### Crystals of space group R-3m: bulk modulus, minimum optical phonon frequency, Young's modulus and formation energy

Listed are 16 crystals of space group R-3m with their bulk modulus, minimum optical phonon frequency, Young's modulus and formation energy, as calculated with PET-OMAD-S in UPET 0.3.1.

```
crystal     bulk modulus (GPa)  min. optical phonon at Γ (cm⁻¹)  Young's modulus (GPa)  formation energy (eV/atom)
InAlN2                  199.59                           189.94                  324.3                     −0.4878
Hf3Sn3N8                191.89                            64.40                  222.4                     −0.8403
ScTaC2                  225.28                           192.94                  406.0                     −0.7638
Hf3Ge3N8                215.84                            52.54                  310.6                     −0.8418
Cs4HgP2                  14.78                            30.22                   16.4                     −0.3890
Sr2TlCdHg4               38.58                            27.61                   24.0                     −0.4298
ScNbC2                  213.90                           203.50                  373.8                     −0.6816
GeBiTe2                  51.91                            65.17                   48.5                     −0.0912
YSc3P4                   91.06                           111.51                  152.3                     −1.5717
NbPt                    209.37                           103.54                  180.8                     −0.3466
MgHfSb2                  63.25                            99.81                   55.9                     −0.3731
ZrHf4N5                 258.92                            83.42                  382.5                     −1.9486
CuRu                    224.72                           138.81                  217.3                      0.3030
ScCuTe2                  65.42                            15.75                   61.6                     −0.6261
ScAlBi2                  57.30                            73.90                   57.5                     −0.1699
Hf2AsC                  169.48                           115.61                  251.3                     −0.9936
```

Of the crystals listed, ZrHf4N5 has the highest bulk modulus (258.92 GPa) and Cs4HgP2 the lowest bulk modulus (14.78 GPa). In most cases, the bulk modulus increases as the Young's modulus does. One exception is InAlN2 compared with CuRu: its Young's modulus is higher (324.3 GPa against 217.3 GPa), but its bulk modulus is lower (199.59 GPa against 224.72 GPa). The 4 crystals that contain nitrogen have a mean bulk modulus of 216.56 GPa, the others one of 118.75 GPa.